Each row is one of 7 films with (10-10) faces. The minimum direct gap and electron affinity come from calculations with LAK. The program was VASP 6.6.1. The geometries come from an earlier relaxation with PBEsol.

| crystal | crystal structure | film | minimum direct gap (eV) | electron affinity (eV) |
|---|---|---|---|---|
| Li2ZrF6(10-10) | P-31m | 12.9 Å | 7.5 | 1.865 |
| SiO2(10-10) | P3_121 | 10.0 Å | 4.5 | 3.660 |
| MgTe(10-10) | wurtzite | 4.0 Å | 3.4 | 2.637 |
| AlP(10-10) | wurtzite | 13.4 Å | 2.6 | 3.713 |
| Al6SbAs3P2(10-10) | P31m | 18.1 Å | 2.1 | 3.581 |
| PbSnS2(10-10) | R-3m | 5.9 Å | 0.7 | 3.829 |
| Sn3Se2S(10-10) | P-3m1 | 10.8 Å | 0.5 | 3.945 |

Crystals with a larger minimum direct gap tend to have a smaller electron affinity. The rule is not strict. SiO2(10-10) and MgTe(10-10) break the pattern. With 4.5 eV against 3.4 eV, SiO2(10-10) has the larger minimum direct gap. Its electron affinity of 3.660 eV is larger than the 2.637 eV of MgTe(10-10).